## Crystals that contain tin: band gap and effective hole mass

The table lists band gap and effective hole mass for 7 crystals that contain tin, calculated with GLLB-SC in GPAW 26.7.0. The calculations start from structures that had previously been relaxed with rVV10. The mean atomic mass in the table comes from the formula of each crystal rather than from the calculations.

| crystal | band gap (eV) | hole mass (mₑ) | mean atomic mass (u) |
|---|---|---|---|
| Ge2SnPbSe3S (Cm) | 1.5 | 0.8 | 93 |
| Ge4Sn2Pb2SeS7 (Cm) | 1.8 | 0.8 | 78 |
| Ge4Sn4Te9S3 (P1) | 0.7 | 0.7 | 100 |
| Ge3SnTeSe3 (Pm) | 0.8 | 0.4 | 88 |
| GeSnBi4Se8 (C2/m) | 0.8 | 0.2 | 119 |
| SnPb3TeSe3 (Pm) | 0.6 | 0.2 | 138 |
| Sn3Pb3Te3SeS2 (Cm) | 0.7 | 0.1 | 125 |

There is a general tendency for a larger effective hole mass to go with a lower mean atomic mass. The tendency does not hold for Ge2SnPbSe3S and Ge3SnTeSe3. Although the effective hole mass of Ge2SnPbSe3S is larger (0.8 mₑ compared with 0.4 mₑ), its mean atomic mass of 93 u is higher than the 88 u of Ge3SnTeSe3. Separating the table into crystals that contain sulfur and those that do not gives mean effective hole masses of 0.6 mₑ for the 4 in the first group and 0.3 mₑ for the rest.